Listed here are the gap between filled and empty levels and distance to the site's neighbours of 11 point defects in crystals that contain oxygen, each value calculated with r2SCAN in the unnamed code.

```
crystal,crystal structure,defect,gap between filled and empty levels (eV),mean distance to neighbours (Å)
Al2SiGeO7,Cm,"Fe-doped, cell of 44 atoms",0.75,1.754
SiO2,I-42d,"Fe-doped, cell of 24 atoms",0.96,1.763
MgMoO4,C2/m,"W-doped, cell of 24 atoms",4.16,1.778
BeO,P4_2/mnm,"Se-doped, cell of 32 atoms",5.85,2.026
InGaZnO4,R3m,"Ir-doped, cell of 28 atoms",0.33,2.043
Mg2SiO4,Cmc2_1,"B-doped, cell of 42 atoms",1.31,2.044
Ga4InCu3O8,Pmm2,"Zn-doped, cell of 32 atoms",0.00,2.083
Ga2O3,C2/m,"Se-doped, cell of 40 atoms",0.00,2.091
Ga3InCu4O8,P2/m,"Hg-doped, cell of 32 atoms",0.00,2.158
BaTiO3,P4mm,"Si-doped, cell of 30 atoms",0.62,2.393
LaYO3,R32,"Ba-doped, cell of 30 atoms",0.00,2.695
```

In this table the largest distance to the site's neighbours belongs to Ba-doped LaYO3, with 2.695 Å, and the smallest distance to the site's neighbours to Fe-doped Al2SiGeO7, with 1.754 Å. The distance to the site's neighbours and the gap between filled and empty levels tend to move in opposite directions, with some exceptions.

The tendency does not hold for Se-doped BeO and Fe-doped Al2SiGeO7. The distance to the site's neighbours of Se-doped BeO is larger (2.026 Å against 1.754 Å), but its gap between filled and empty levels (5.85 eV) is larger than that of Fe-doped Al2SiGeO7 (0.75 eV). A mean distance to the site's neighbours of 1.854 Å is found for the 3 crystals that contain silicon, against 2.158 Å for the remaining ones.